Crystals that contain aluminium: calculated formation energy, Poisson's ratio, mean nearest-neighbour distance and longitudinal speed of sound

The table below lists the formation energy, Poisson's ratio, mean nearest-neighbour distance and longitudinal speed of sound of 15 crystals that contain aluminium, as calculated with SevenNet-l3i5 in SevenNet 0.13.0.

```json
[
  {"crystal": "Al12Ni2Rh6IrRu3", "structure": "Fmm2", "formation energy (eV/atom)": -0.96, "Poisson's ratio": 0.361, "mean nearest-neighbour distance (Å)": 2.5667, "longitudinal speed of sound (km/s)": 5.934},
  {"crystal": "Hf8AlGa3", "structure": "P422", "formation energy (eV/atom)": -0.38, "Poisson's ratio": 0.355, "mean nearest-neighbour distance (Å)": 2.7869, "longitudinal speed of sound (km/s)": 3.866},
  {"crystal": "AlGaInP3", "structure": "Imm2", "formation energy (eV/atom)": -0.42, "Poisson's ratio": 0.264, "mean nearest-neighbour distance (Å)": 2.4221, "longitudinal speed of sound (km/s)": 5.606},
  {"crystal": "Al2CoRh", "structure": "P4/mmm", "formation energy (eV/atom)": -0.86, "Poisson's ratio": 0.336, "mean nearest-neighbour distance (Å)": 2.5218, "longitudinal speed of sound (km/s)": 6.421},
  {"crystal": "AlGaIn2S6", "structure": "R3", "formation energy (eV/atom)": -0.63, "Poisson's ratio": 0.361, "mean nearest-neighbour distance (Å)": 2.4621, "longitudinal speed of sound (km/s)": 5.213},
  {"crystal": "AlIn3Bi2P2", "structure": "R3m", "formation energy (eV/atom)": -0.03, "Poisson's ratio": 0.367, "mean nearest-neighbour distance (Å)": 2.6941, "longitudinal speed of sound (km/s)": 3.147},
  {"crystal": "ZrAlWC", "structure": "P-3m1", "formation energy (eV/atom)": -0.30, "Poisson's ratio": 0.282, "mean nearest-neighbour distance (Å)": 2.3482, "longitudinal speed of sound (km/s)": 4.579},
  {"crystal": "Al5Ni2Cu2Pt", "structure": "P3m1", "formation energy (eV/atom)": -0.51, "Poisson's ratio": 0.374, "mean nearest-neighbour distance (Å)": 2.4323, "longitudinal speed of sound (km/s)": 5.273},
  {"crystal": "Al5GaPN5", "structure": "Cm", "formation energy (eV/atom)": -1.00, "Poisson's ratio": 0.294, "mean nearest-neighbour distance (Å)": 1.9452, "longitudinal speed of sound (km/s)": 8.623},
  {"crystal": "Sr2Li2AlSn", "structure": "P6_3mc", "formation energy (eV/atom)": -0.31, "Poisson's ratio": 0.270, "mean nearest-neighbour distance (Å)": 3.1151, "longitudinal speed of sound (km/s)": 3.613},
  {"crystal": "AlGaCu2O4", "structure": "Imm2", "formation energy (eV/atom)": -1.70, "Poisson's ratio": 0.327, "mean nearest-neighbour distance (Å)": 1.8955, "longitudinal speed of sound (km/s)": 6.605},
  {"crystal": "LuTa2AlO8", "structure": "P2", "formation energy (eV/atom)": -3.06, "Poisson's ratio": 0.339, "mean nearest-neighbour distance (Å)": 1.9486, "longitudinal speed of sound (km/s)": 5.732},
  {"crystal": "Al2GaIn5Sb5P3", "structure": "Pm", "formation energy (eV/atom)": -0.18, "Poisson's ratio": 0.311, "mean nearest-neighbour distance (Å)": 2.5977, "longitudinal speed of sound (km/s)": 3.879},
  {"crystal": "Al7Co4Ag3", "structure": "P3m1", "formation energy (eV/atom)": -0.06, "Poisson's ratio": 0.375, "mean nearest-neighbour distance (Å)": 2.5318, "longitudinal speed of sound (km/s)": 5.294},
  {"crystal": "AlBi3O6", "structure": "R3", "formation energy (eV/atom)": -1.55, "Poisson's ratio": 0.424, "mean nearest-neighbour distance (Å)": 2.0827, "longitudinal speed of sound (km/s)": 3.631}
]
```

Comparing Poisson's ratio with longitudinal speed of sound across the table does not reveal a consistent trend. At 0.424, the Poisson's ratio of AlBi3O6 is the highest in this set. That of AlGaInP3, at 0.264, is the lowest. Al12Ni2Rh6IrRu3 and AlIn3Bi2P2 have almost equal Poisson's ratios, 0.361 and 0.367. Their longitudinal speeds of sound, however, are clearly different: 5.934 km/s and 3.147 km/s.